Table of gap between filled and empty levels and maximum atomic spin moment for point defects in crystals that contain lithium

Below are gap between filled and empty levels and maximum atomic spin moment of 15 point defects in crystals that contain lithium. We calculated them with GPAW 26.7.0 at the LDA level. Before these calculations, all structures had been relaxed with r2SCAN.

| crystal | crystal structure | defect | gap between filled and empty levels (eV) | max. spin moment of an atom (μB) |
|---|---|---|---|---|
| LiSi2N3 | Cmc2_1 | H interstitial, cell of 37 atoms | 0.43 | 0.1 |
| Li7NbO6 | R3 | Nb interstitial, cell of 29 atoms | 0.00 | 0.6 |
| LiIO3 | P6_3 | W-doped, cell of 30 atoms | 0.00 | 0.1 |
| LiInTe2 | I-42d | Li-on-In antisite, cell of 32 atoms | 0.00 | 0.0 |
| LiCl | rock salt | Zn-doped, cell of 54 atoms | 0.17 | 0.4 |
| Li2TiO3 | C2/c | Li-on-Ti antisite, cell of 36 atoms | 0.00 | 0.4 |
| Li2In2SeS3 | C2 | 8.33% P | 0.06 | 0.3 |
| LiNbO3 | R3c | Pt-doped, cell of 40 atoms | 0.00 | 0.4 |
| LiH2N | I-4 | 25% C | 0.69 | 0.3 |
| LiC | Immm | close pair of B dopants, cell of 32 atoms | 0.32 | 0.2 |
| Li2TaSbO6 | R3 | Ti-doped, cell of 40 atoms | 0.00 | 0.1 |
| Li3SbS3 | R-3 | Si-doped, cell of 28 atoms | 0.54 | 0.2 |
| LiGe2N3 | Cmc2_1 | C-doped, cell of 36 atoms | 0.37 | 0.2 |
| LiTaO3 | R3c | Ba-doped, cell of 40 atoms | 0.33 | 0.4 |
| LiAsF6 | R-3 | Si-doped, cell of 32 atoms | 0.00 | 0.1 |

The gap between filled and empty levels does not follow the maximum atomic spin moment in any obvious way. 3 crystals in the table contain nitrogen. Their mean gap between filled and empty levels is 0.50 eV, compared with 0.12 eV for the remaining ones.